# Table of density and mean nearest-neighbour distance for crystals that contain oxygen

Calculations with SevenNet-l3i5 in SevenNet 0.13.0 were carried out for 16 crystals that contain oxygen, and the resulting density and mean nearest-neighbour distance are tabulated below. The mean atomic mass is not a calculated result but follows from the formula.

| crystal | structure | density (g/cm³) | mean nearest-neighbour distance (Å) | mean atomic mass (u) |
|---|---|---|---|---|
| ZrHfO4 | R-3m | 8.292 | 2.2022 | 55.6 |
| AlBiO3 | R3m | 8.209 | 1.9594 | 56.8 |
| Gd8Se3SO8 | P-3m1 | 7.601 | 2.4488 | 82.7 |
| Ba2TiPbO6 | P4/mmm | 7.016 | 2.2118 | 62.6 |
| BaSrZrPbO6 | F-43m | 6.608 | 2.2878 | 61.9 |
| La2ScInO6 | Fm-3m | 6.337 | 2.2114 | 53.4 |
| Ag6AsPO8 | P23 | 6.197 | 1.9271 | 55.1 |
| ZrNbGe2O8 | P-4m2 | 5.706 | 1.9694 | 38.1 |
| BaSrCu4O4 | I-4m2 | 5.600 | 1.9913 | 54.3 |
| Ba3SrZr2O8 | Amm2 | 5.595 | 2.2613 | 57.9 |
| Mg2Sn3O5 | C2/m | 5.527 | 2.0875 | 48.5 |
| SiGeO4 | P2_1/c | 5.182 | 1.7951 | 27.5 |
| Sr2Cu3Br2O4 | I4/mmm | 4.668 | 2.3077 | 53.6 |
| SrCaZr2O6 | Pmm2 | 4.537 | 2.1495 | 40.6 |
| GeO2 | Ima2 | 2.882 | 1.7558 | 34.9 |
| MgH2SO5 | C2/c | 2.483 | 1.3861 | 15.4 |

Gd8Se3SO8 has the largest mean nearest-neighbour distance of the table, 2.4488 Å, and MgH2SO5 the smallest, 1.3861 Å. Where the mean nearest-neighbour distance is larger, the mean atomic mass is usually higher too. An exception is La2ScInO6: its mean nearest-neighbour distance is larger than that of AlBiO3 (2.2114 Å against 1.9594 Å), yet its mean atomic mass is lower (53.4 u against 56.8 u).